Data set on point defects in crystals that contain hafnium: defect formation energy, maximum shift of a host atom and outward shift of the neighbours

Listed below are 17 point defects in crystals that contain hafnium and their defect formation energy, maximum shift of a host atom and outward shift of the neighbours, each computed in MACE 0.3.16 with MACE-MPA-0+D3(BJ).

| crystal | crystal structure | defect | defect formation energy (eV) | max. shift of a host atom (Å) | mean outward shift of neighbours (Å) |
|---|---|---|---|---|---|
| ZrHf3Se3S5 | Pm | S vacancy (site 2 of 5), cell of 23 atoms | 3.9 | 0.138 | 0.125 |
| Zr3HfO8 | P-42m | Hf-on-Zr antisite (site 2 of 2), cell of 24 atoms | −0.6 | 0.035 | −0.034 |
| ZrHf2SeS5 | P3m1 | Zr-on-Hf antisite (next to 6 S), cell of 36 atoms | 0.2 | 0.023 | 0.022 |
| ZrHfSe3S | P3m1 | Se vacancy (site 1 of 3), cell of 23 atoms | 3.2 | 0.128 | 0.121 |
| HfSnSe2S2 | P3m1 | Hf vacancy, −3.6% biaxial strain in the (0001) plane, cell of 23 atoms | 6.5 | 1.035 | 0.134 |
| Mg4HfN4 | P-43m | Hf-on-Mg antisite (site 1 of 2), cell of 36 atoms | −0.3 | 0.124 | −0.035 |
| HfTiS4 | Pc | Hf-on-Ti antisite, cell of 24 atoms | −0.9 | 0.134 | 0.065 |
| ZrHfSi2O8 | I-4m2 | Si vacancy (site 2 of 2), cell of 35 atoms | 14.8 | 0.069 | 0.029 |
| HfTi3O8 | Cmmm | Ti vacancy (site 2 of 2), cell of 23 atoms | 14.8 | 0.161 | 0.160 |
| ZrHf3Te2Se6 | Pm | Se vacancy (site 5 of 6), cell of 23 atoms | 3.4 | 0.225 | 0.158 |
| Sr2HfO4 | P4_2/ncm | Hf-on-Sr antisite, cell of 28 atoms | 1.6 | 0.758 | −0.305 |
| ZrHf3O8 | Amm2 | Hf vacancy (site 1 of 2), cell of 23 atoms | 16.8 | 0.319 | 0.284 |
| ZrHfO4 | Pc | Hf-on-Zr antisite, cell of 24 atoms | −0.6 | 0.031 | −0.022 |
| HfSe2 | CdI2 type | Se vacancy, −0.5% biaxial strain in the (0001) plane, cell of 26 atoms | 2.9 | 0.260 | 0.260 |
| HfGeTe4 | Cmc2_1 | Te vacancy (site 2 of 4), cell of 35 atoms | 0.9 | 1.490 | −0.409 |
| ZrHf3Te3Se5 | Pm | Te vacancy (site 2 of 3), cell of 23 atoms | 2.6 | 0.126 | 0.098 |
| HfSnS4 | P-3m1 | S vacancy (next to 3 Sn), cell of 23 atoms | 1.9 | 0.625 | −0.009 |

A broad positive relation between defect formation energy and outward shift of the neighbours is observed: a higher defect formation energy mostly goes with a larger outward shift of the neighbours. This does not hold for the Hf-on-Sr antisite in Sr2HfO4 compared with the Hf-on-Ti antisite in HfTiS4. With a higher defect formation energy, 1.6 eV versus −0.9 eV, the Hf-on-Sr antisite in Sr2HfO4 nonetheless has a smaller outward shift of the neighbours, −0.305 Å versus 0.065 Å.

Of the crystals listed, the Hf vacancy in ZrHf3O8 has the largest outward shift of the neighbours, 0.284 Å, and the Te vacancy in HfGeTe4 has the smallest outward shift of the neighbours, −0.409 Å. Separating the 7 crystals that contain selenium from the others gives mean outward shifts of the neighbours of 0.131 Å and −0.028 Å, respectively. Neutral defects are considered, with energies referred to the pure elements as the source and sink of atoms.